# Mean nearest-neighbour distance, density, bulk modulus and transverse speed of sound for a set of crystals that contain zinc

The table below lists the calculated mean nearest-neighbour distance, density, bulk modulus and transverse speed of sound of 11 crystals that contain zinc, obtained with optB88-vdW in SIESTA.

```
crystal,structure,mean nearest-neighbour distance (Å),density (g/cm³),bulk modulus (GPa),transverse speed of sound (km/s)
ZnCd3O4,Pm-3m,2.3256,7.700,155.02,2.796
TiZnNi2,Pmmm,2.5372,7.600,174.93,2.763
ZnCdO2,P4/mmm,2.2699,7.356,155.67,2.858
ZnGeN2,R-3m,2.1157,6.895,197.25,4.135
ZnO,rock salt,2.1506,6.793,205.21,3.684
Zn4Se3S,Pm-3m,2.6679,5.799,75.44,2.672
ZnSiN2,R-3m,2.0123,5.662,216.00,4.550
ZnTe,R3m,2.6613,5.510,53.22,1.980
ZnSe,R3m,2.4723,5.144,65.87,2.236
Mg3ZnO4,Pm-3m,2.1369,4.303,151.60,5.059
Na2Zn,I4/mcm,2.9497,2.446,21.74,2.263
```

Of all entries, ZnSiN2 shows the highest bulk modulus (216.00 GPa), while Na2Zn shows the lowest (21.74 GPa). If the rows are compared pairwise, the one with the higher bulk modulus usually has the smaller mean nearest-neighbour distance. Against the tendency, TiZnNi2 combines a higher bulk modulus than Mg3ZnO4 (174.93 GPa against 151.60 GPa) with a mean nearest-neighbour distance that is larger (2.5372 Å against 2.1369 Å).